Listed below are 11 crystals of space group Pmm2 together with their density of states near the Fermi level and Fermi velocity. These values were obtained from LDA calculations in GPAW. The geometries were taken from an earlier relaxation with r2SCAN.

| crystal | DOS within 0.2 eV of the Fermi level (states/eV per atom) | mean Fermi velocity (×10⁵ m/s) |
|---|---|---|
| CuRu3 | 1.23 | 2.812 |
| NiRu3 | 1.03 | 3.491 |
| RhRu3 | 0.90 | 5.056 |
| MgCuPI | 0.50 | 3.243 |
| PtIrW2 | 0.49 | 5.402 |
| InBSbAs | 0.45 | 6.358 |
| Ag3Bi | 0.30 | 9.580 |
| Ag3Sb | 0.30 | 9.227 |
| NiIrSiGe | 0.30 | 5.503 |
| NiPdSi2 | 0.29 | 6.108 |
| SnGeSiC | 0.27 | 8.225 |

At 1.23 states/eV per atom, the density of states near the Fermi level of CuRu3 is the highest in this set. That of SnGeSiC, at 0.27 states/eV per atom, is the lowest. The density of states near the Fermi level tends to decrease as the Fermi velocity increases. Crystals whose Fermi velocity is higher mostly show a lower density of states near the Fermi level. One exception is InBSbAs, compared with NiIrSiGe. Although the Fermi velocity of InBSbAs is higher (6.358 ×10⁵ m/s against 5.503 ×10⁵ m/s), its density of states near the Fermi level (0.45 states/eV per atom) is higher than that of NiIrSiGe (0.30 states/eV per atom). The results for Ag3Bi and NiPdSi2 do not follow the tendency either. Ag3Bi shows the higher Fermi velocity of the two (9.580 ×10⁵ m/s compared with 6.108 ×10⁵ m/s), whereas its density of states near the Fermi level, at 0.30 states/eV per atom, is higher than the value of 0.29 states/eV per atom obtained for NiPdSi2. Averaged over the 3 crystals that contain ruthenium, the density of states near the Fermi level is 1.05 states/eV per atom. For the others, the average is 0.36 states/eV per atom.